Below are Poisson's ratio, band gap and elastic constant C13 of 10 crystals of two elements. We calculated them with GPAW 26.7.0 at the PBE+D3(BJ) level.

| crystal | structure | Poisson's ratio | band gap (eV) | C13 (GPa) |
|---|---|---|---|---|
| GaTe | P6_3/mmc | 0.2365 | 0.000 | 10 |
| In2S3 | P-3m1 | 0.2794 | 0.514 | 16 |
| CuBr | wurtzite | 0.4081 | 0.531 | 41 |
| HgSe | P3_221 | 0.2931 | 0.552 | 26 |
| WS2 | P6_3/mmc | 0.1996 | 0.874 | 11 |
| Al2S3 | P-3m1 | 0.2693 | 1.002 | 11 |
| ZnSe | wurtzite | 0.3163 | 1.371 | 37 |
| BiI3 | P-31m | 0.2664 | 2.180 | 5 |
| GeS2 | I-42d | 0.2373 | 2.227 | 29 |
| BaCl2 | P-62m | 0.3166 | 4.561 | 25 |

The elastic constant C13 ranges from 5 GPa for BiI3 to 41 GPa for CuBr. On the whole, the Poisson's ratio is higher in crystals whose elastic constant C13 is higher. Compare GeS2 (elastic constant C13 29 GPa, Poisson's ratio 0.2373) with In2S3 (elastic constant C13 16 GPa, Poisson's ratio 0.2794). Here the crystal with the higher elastic constant C13 has the lower Poisson's ratio.